We tabulate the surface energy and mean nearest-neighbour distance for 11 films with (11-20) faces that contain arsenic. Every entry was calculated. The method is PET-MAD-S 1.6, and the program is UPET 0.3.1.

```
crystal	crystal structure	film	surface energy (J/m²)	mean nearest-neighbour distance (Å)
K2Be2AsP(11-20)	P-6m2	3.8 Å	0.528	2.396
Al4InAs3P2(11-20)	R3m	6.0 Å	0.837	2.402
In5SbAsP3(11-20)	R3m	8.7 Å	0.570	2.579
Al4SbAsP2(11-20)	R3m	6.1 Å	0.808	2.402
GaInAsP(11-20)	P3m1	8.3 Å	0.597	2.411
AlBSbAs(11-20)	P3m1	7.5 Å	0.195	2.246
KHgAs(11-20)	P6_3/mmc	9.0 Å	0.357	2.790
GaInBiAs(11-20)	R3m	6.7 Å	0.489	2.567
CaCd2As2(11-20)	P-3m1	8.9 Å	0.746	2.727
Al2Ga2SbAs3(11-20)	R3m	8.2 Å	0.685	2.460
In3AsP2(11-20)	P3m1	8.5 Å	0.649	2.544
```

Knowing the mean nearest-neighbour distance does not help to predict the surface energy for these crystals. Al4InAs3P2(11-20) has the highest surface energy in the table, at 0.837 J/m². AlBSbAs(11-20) has the lowest, at 0.195 J/m².